### Calculated formation energy and effective hole mass for crystals that contain selenium

For 10 crystals that contain selenium, the formation energy and effective hole mass were calculated with LDA, using GPAW. The results are given in the following table.

```
crystal      structure  formation energy (eV/atom)  hole mass (mₑ)
Zn6TeSe5            R3                       -0.61             0.2
MoTeSe           P-6m2                       -0.50             0.7
GaSe               R3m                       -0.55             0.2
Al4GeSb2Se       I-42m                       -0.22             0.2
AlGa3Te2Se2       P3m1                       -0.44             0.2
LiGaSe2          I-42d                       -0.89             0.4
Mg3HgSe4         P-43m                       -0.98             0.3
K2PtSeS           Pmmn                       -1.00             1.4
Zn3Te2Se          P3m1                       -0.46             0.2
AlGaTeSe          P3m1                       -0.45             0.2
```

Of all entries, Al4GeSb2Se has the highest formation energy (-0.22 eV/atom) and K2PtSeS the lowest (-1.00 eV/atom). As a tendency, the crystals whose effective hole mass is larger show a lower formation energy. MoTeSe and Zn6TeSe5 do not follow the tendency. The effective hole mass is 0.7 mₑ for MoTeSe and 0.2 mₑ for Zn6TeSe5, so larger for MoTeSe, while the formation energy of MoTeSe (-0.50 eV/atom) is higher than that of Zn6TeSe5 (-0.61 eV/atom). For the 3 entries that contain aluminium, the mean formation energy comes to -0.37 eV/atom. The rest of the table averages -0.71 eV/atom.